Minimum optical phonon frequency, density and elastic constant C11 of crystals of space group I4/mmm that contain carbon

For 11 crystals of space group I4/mmm that contain carbon, the table gives the minimum optical phonon frequency, density and elastic constant C11. These values come from calculations with PBEsol, carried out in Quantum ESPRESSO 7.5.

```json
[
  {"crystal": "Li2P2C", "min. optical phonon at Γ (cm⁻¹)": 82, "density (g/cm³)": 1.2, "C11 (GPa)": 35},
  {"crystal": "Li2CN2", "min. optical phonon at Γ (cm⁻¹)": 288, "density (g/cm³)": 1.5, "C11 (GPa)": 63},
  {"crystal": "SrC2", "min. optical phonon at Γ (cm⁻¹)": 195, "density (g/cm³)": 3.4, "C11 (GPa)": 90},
  {"crystal": "MgC2", "min. optical phonon at Γ (cm⁻¹)": 169, "density (g/cm³)": 2.2, "C11 (GPa)": 103},
  {"crystal": "CaC2", "min. optical phonon at Γ (cm⁻¹)": 234, "density (g/cm³)": 2.3, "C11 (GPa)": 104},
  {"crystal": "LaC2", "min. optical phonon at Γ (cm⁻¹)": 289, "density (g/cm³)": 5.5, "C11 (GPa)": 143},
  {"crystal": "HfTi2C3", "min. optical phonon at Γ (cm⁻¹)": 180, "density (g/cm³)": 8.0, "C11 (GPa)": 499},
  {"crystal": "Zr2HfCN2", "min. optical phonon at Γ (cm⁻¹)": 159, "density (g/cm³)": 9.3, "C11 (GPa)": 504},
  {"crystal": "HfTi2CN2", "min. optical phonon at Γ (cm⁻¹)": 188, "density (g/cm³)": 8.4, "C11 (GPa)": 505},
  {"crystal": "Ti2VC3", "min. optical phonon at Γ (cm⁻¹)": 260, "density (g/cm³)": 5.3, "C11 (GPa)": 541},
  {"crystal": "Ti2VCN2", "min. optical phonon at Γ (cm⁻¹)": 228, "density (g/cm³)": 5.7, "C11 (GPa)": 600}
]
```

The highest minimum optical phonon frequency in the table belongs to LaC2, at 289 cm⁻¹, and the lowest to Li2P2C, at 82 cm⁻¹. Knowing the minimum optical phonon frequency of a crystal in this table tells us little about its elastic constant C11. Consider the series MgC2 169 cm⁻¹, CaC2 234 cm⁻¹, SrC2 195 cm⁻¹. Only one element changes, moving down its group, and the minimum optical phonon frequency does not follow a single direction.